Each row of the table is one of 15 point defects in crystals that contain palladium. The columns give the distance to the site's neighbours and change in volume per atom. All entries were obtained with SevenNet-0 in SevenNet.

```
crystal,crystal structure,defect,mean distance to neighbours (Å),change in volume (%)
FePd4,R-3m,14.3% Cr,2.74,-0.34
AuPd,R-3m,"12.5% Ag, +0.8% biaxial strain in the (0001) plane",2.86,-0.05
PdTe,NiAs type,"Au-doped, cell of 32 atoms",2.95,0.92
Co2Pd,CdI2 type,"5.56% Ga, −1% biaxial strain in the (0001) plane",2.60,0.05
Fe3CoNiPd,P4mm,8.33% Al,2.56,0.94
PdTe2,CdI2 type,"Br-doped, cell of 27 atoms",3.03,0.61
Rb2PdC2,P-3m1,"B-doped, −0.75% biaxial strain in the (0001) plane, cell of 30 atoms",1.40,0.40
NiPdGe2,P2_1/m,12.5% Ga,2.62,-0.05
ScPd3,Cu3Au type,"Si-doped, cell of 32 atoms",2.78,-0.50
FePd,R-3m,"Ni-doped, cell of 32 atoms",2.64,-1.42
CuAu2Pd3Sn6,P-3m1,16.7% Ga,2.87,0.06
Li3Al2Pd3,Pmm2,"Ag-doped, cell of 32 atoms",2.77,0.75
Ag2PdP2O7,C2/c,"N-doped, cell of 24 atoms",1.61,-2.60
BaPdSiGe2,I4mm,"As-doped, cell of 25 atoms",2.66,-0.01
HfPdSi,Pnma,25% Ta,3.02,-1.90
```

The distances to the site's neighbours and the changes in volume per atom of these crystals appear unrelated. The largest change in volume per atom in the table belongs to Fe3CoNiPd with 8.33% Al, with 0.94 %. The smallest belongs to N-doped Ag2PdP2O7, with -2.60 %. A similar distance to the site's neighbours does not imply a similar change in volume per atom. Br-doped PdTe2 has 3.03 Å and HfPdSi with 25% Ta has 3.02 Å. The changes in volume per atom are 0.61 % and -1.90 %.